# Shortest interatomic distance and volume per atom across a set of crystals with the bcc structure

Here we collect 7 crystals with the bcc structure and list their shortest interatomic distance and volume per atom. All values were calculated with PBE, using the unnamed plane-wave code.

| crystal | shortest distance (Å) | volume per atom (Å³) |
|---|---|---|
| B | 1.998 | 6.1 |
| V | 2.596 | 13.5 |
| Mo | 2.737 | 15.8 |
| W | 2.757 | 16.1 |
| Li | 2.975 | 20.3 |
| Na | 3.637 | 37.0 |
| Eu | 3.801 | 42.3 |

There is no crystal that breaks the pattern: the order by shortest interatomic distance is the order by volume per atom.